**Crystals of space group P-3m1: computed net spin moment per atom, mean nearest-neighbour distance and density**

This table holds 10 crystals of space group P-3m1. Its columns give the net spin moment per atom, mean nearest-neighbour distance and density. All values came from PBE calculations in GPAW 26.7.0.

| crystal | net moment per atom (μB) | mean nearest-neighbour distance (Å) | density (g/cm³) |
|---|---|---|---|
| MnFe3Co2 | 2.13 | 2.462 | 8.16 |
| Mn3CoTe4 | 1.64 | 2.749 | 7.16 |
| Fe5CoSe6 | 1.07 | 2.493 | 7.07 |
| Cr5NiTe6 | 1.47 | 2.793 | 6.83 |
| Ba3Mn4PbO12 | 0.60 | 2.114 | 6.57 |
| CrFeS2 | 1.50 | 2.441 | 4.83 |
| TiFeS2 | 0.55 | 2.433 | 4.80 |
| TiCrS2 | 0.76 | 2.444 | 4.60 |
| SrTi2Si2 | 0.38 | 2.719 | 3.31 |
| Al2FeF9 | 0.42 | 1.841 | 2.96 |

Net spin moment per atom and density tended to rise together. A larger net spin moment per atom usually came with a higher density. CrFeS2 went against this. Its net spin moment per atom was larger than that of Fe5CoSe6 (1.50 μB against 1.07 μB). Yet its density was lower: 4.83 g/cm³ against 7.07 g/cm³.

The mean net spin moment per atom was 1.61 μB for the 3 crystals that contain cobalt. It was 0.81 μB for all other crystals. The largest net spin moment per atom belonged to MnFe3Co2. It came to 2.13 μB. The smallest belonged to SrTi2Si2, at 0.38 μB.